Below are maximum atomic spin moment and volume per atom of 15 crystals that contain iron, calculated with PBE using VASP 6.6.1.

```
crystal                 max. spin moment of an atom (μB)  volume per atom (Å³)
FeCu2SnSe4 (Fmm2)                                   3.12                  23.6
TiFe2Sn3Bi (Pnma)                                   2.03                  21.9
LuFe6Sn6 (P6/mmm)                                   2.30                  17.3
Fe3Pd2BiAs (Fd-3m)                                  2.54                  16.3
GdY2Fe9 (R3m)                                       6.59                  15.2
Hf2Fe3Tc (P6_3/mmc)                                 1.66                  14.7
YFe2Co2Ge2 (Pnnm)                                   2.33                  14.5
Nb6Zn16FeCo6 (Fm-3m)                                2.25                  14.2
FeNiPdPt (Cmmm)                                     3.04                  13.7
Fe2Cu19Pd7 (P4mm)                                   2.89                  12.9
Ca2FeRh4C4 (Fmmm)                                   0.67                  12.7
MnFeCo2Ni2Pt2 (P4/mmm)                              3.32                  12.6
Fe5CoSi5 (C2/m)                                     1.76                  11.4
AlFe2BiO6 (R3)                                      3.73                  11.3
FeO (C2/m)                                          3.22                  10.1
```

At the top of the range in maximum atomic spin moment stands GdY2Fe9 with 6.59 μB. At the bottom stands Ca2FeRh4C4 with 0.67 μB. Across these crystals, knowing the maximum atomic spin moment says little about the volume per atom.